Below are the lattice parameter a, density and minimum direct gap of 7 crystals with the half-Heusler structure. They come from LAK calculations in VASP 6.6.1.

| crystal | a (Å) | density (g/cm³) | minimum direct gap (eV) |
|---|---|---|---|
| TiPtSn | 6.256 | 9.8 | 1.67 |
| ScNiSb | 6.160 | 6.4 | 1.32 |
| LiZnAs | 5.985 | 4.6 | 1.53 |
| HfNiSi | 5.802 | 9.0 | 1.67 |
| NaZnAs | 6.313 | 4.3 | 0.67 |
| LiAlSi | 5.917 | 2.0 | 2.07 |
| LuNiSb | 6.306 | 9.4 | 1.35 |

The lattice parameter a largely runs against the minimum direct gap. Crystals with a larger minimum direct gap mostly show a smaller lattice parameter a. TiPtSn and LiZnAs go against this trend. The minimum direct gap of TiPtSn is larger (1.67 eV against 1.53 eV). Yet its lattice parameter a is larger: 6.256 Å against 5.985 Å.